# Table of elastic constant C33 and elastic constant C13 for crystals that contain silicon

The table below lists the elastic constant C33 and elastic constant C13 of 12 crystals that contain silicon. All values were calculated with PBEsol in the unnamed code.

```
crystal            C33 (GPa)  C13 (GPa)
ThRu3Si2 (P6/mmm)     304.97     177.94
Ni2Pd2SiGe (P4mm)     337.97     147.39
SiGeSn2O8 (I-4m2)     422.94     138.50
PdMoSi2 (P4/mmm)      318.43     137.91
TiWSiC3 (P3m1)        400.77     131.84
TiNb2Si2 (P4/mbm)     323.08     120.32
SiC4 (R-3m)           830.23      89.55
Mg2HfSiO6 (R3)        230.03      74.25
MgSiP2 (I-42d)         78.14      65.12
Y2CdSiO6 (R-3)        219.22      61.72
CdAg2SiS4 (I-42m)      85.65      60.40
SrCu2SiS4 (I-42m)      56.04      58.37
```

The elastic constant C33 ranges from 56.04 GPa for SrCu2SiS4 to 830.23 GPa for SiC4. The elastic constant C13 broadly follows the elastic constant C33. One exception is SiC4. Its elastic constant C33 of 830.23 GPa exceeds the 304.97 GPa of ThRu3Si2, but its elastic constant C13 (89.55 GPa) is lower than that of ThRu3Si2 (177.94 GPa).

A calculation of this kind does not prove that a crystal can be made. Some of the crystals here exist only on paper.